### Fermi velocity and density of states near the Fermi level in crystals that contain nickel

For 10 crystals that contain nickel, the Fermi velocity and density of states near the Fermi level given below were calculated with RPBE, using GPAW 26.7.0. The crystal structures were relaxed beforehand with PBE, a different method from the one used for these values. Unlike the other columns, the mean atomic mass is obtained directly from the formula and not from the calculations.

| crystal | mean Fermi velocity (×10⁵ m/s) | DOS within 0.2 eV of the Fermi level (states/eV per atom) | mean atomic mass (u) |
|---|---|---|---|
| Fe2NiRu (P4/mmm) | 1.890 | 1.6 | 67.9 |
| NiRu (R-3m) | 3.545 | 1.4 | 79.9 |
| NiRu (CsCl type) | 4.028 | 1.2 | 79.9 |
| MnNi3 (Cu3Au type) | 2.670 | 1.0 | 57.8 |
| ScNbNi2 (Pm) | 1.956 | 0.8 | 63.8 |
| MnGaNi2 (Heusler) | 4.296 | 0.7 | 60.5 |
| MnNi2Sn (Heusler) | 4.616 | 0.6 | 72.8 |
| NiAuSn2 (P-3m1) | 7.146 | 0.5 | 123.3 |
| NiSi (Pmmn) | 5.582 | 0.3 | 43.4 |
| Al2NiCu (Cm) | 8.093 | 0.2 | 44.1 |

The Fermi velocity tends to fall as the density of states near the Fermi level rises across the table. NiRu (R-3m) departs from this tendency: its density of states near the Fermi level is higher than that of ScNbNi2 (1.4 states/eV per atom against 0.8 states/eV per atom), yet its Fermi velocity is higher (3.545 ×10⁵ m/s against 1.956 ×10⁵ m/s). Al2NiCu has the highest Fermi velocity in the table, 8.093 ×10⁵ m/s. The lowest value, 1.890 ×10⁵ m/s, belongs to Fe2NiRu.